For 15 crystals of space group P-6m2, the elastic constant C44 and minimum optical phonon frequency given below were calculated at the PBE level using VASP.

```json
[
  {"crystal": "NaLiHg", "C44 (GPa)": 5.57, "min. optical phonon at Γ (cm⁻¹)": -36.20},
  {"crystal": "In3I2Br", "C44 (GPa)": 8.04, "min. optical phonon at Γ (cm⁻¹)": 24.10},
  {"crystal": "AgSn3", "C44 (GPa)": 8.13, "min. optical phonon at Γ (cm⁻¹)": 24.51},
  {"crystal": "Ba3Se2S", "C44 (GPa)": 21.20, "min. optical phonon at Γ (cm⁻¹)": 29.48},
  {"crystal": "Al2InCuO4", "C44 (GPa)": 43.38, "min. optical phonon at Γ (cm⁻¹)": 57.37},
  {"crystal": "Al2CuAgO4", "C44 (GPa)": 26.86, "min. optical phonon at Γ (cm⁻¹)": 63.41},
  {"crystal": "Sc4GaIn", "C44 (GPa)": 44.94, "min. optical phonon at Γ (cm⁻¹)": 78.88},
  {"crystal": "AlGaIn2O6", "C44 (GPa)": 97.10, "min. optical phonon at Γ (cm⁻¹)": 85.35},
  {"crystal": "TiNbAlC", "C44 (GPa)": 124.97, "min. optical phonon at Γ (cm⁻¹)": 88.05},
  {"crystal": "Ca3ZnO4", "C44 (GPa)": 59.26, "min. optical phonon at Γ (cm⁻¹)": 102.29},
  {"crystal": "MgSi3", "C44 (GPa)": 21.69, "min. optical phonon at Γ (cm⁻¹)": 102.93},
  {"crystal": "WMoSb2", "C44 (GPa)": 126.82, "min. optical phonon at Γ (cm⁻¹)": 137.81},
  {"crystal": "Ta2AsP", "C44 (GPa)": 186.91, "min. optical phonon at Γ (cm⁻¹)": 148.45},
  {"crystal": "Nb2MoCN2", "C44 (GPa)": 185.35, "min. optical phonon at Γ (cm⁻¹)": 155.32},
  {"crystal": "Ti2NCl", "C44 (GPa)": 96.62, "min. optical phonon at Γ (cm⁻¹)": 200.76}
]
```

A higher minimum optical phonon frequency is, for the most part, accompanied by a higher elastic constant C44. The tendency does not hold for MgSi3 and Sc4GaIn. Although MgSi3 has a higher minimum optical phonon frequency (102.93 cm⁻¹, against 78.88 cm⁻¹ for Sc4GaIn), its elastic constant C44 of 21.69 GPa is lower than the 44.94 GPa of Sc4GaIn.

A further exception concerns Ti2NCl and WMoSb2. Ti2NCl has the higher minimum optical phonon frequency (200.76 cm⁻¹ against 137.81 cm⁻¹), yet its elastic constant C44 (96.62 GPa) is lower than that of WMoSb2 (126.82 GPa). The highest minimum optical phonon frequency in the table belongs to Ti2NCl (200.76 cm⁻¹). The lowest belongs to NaLiHg (−36.20 cm⁻¹).

The phonon frequencies are tabulated with imaginary values shown as negative numbers. Any negative entry therefore signals that the structure, as given, is not stable.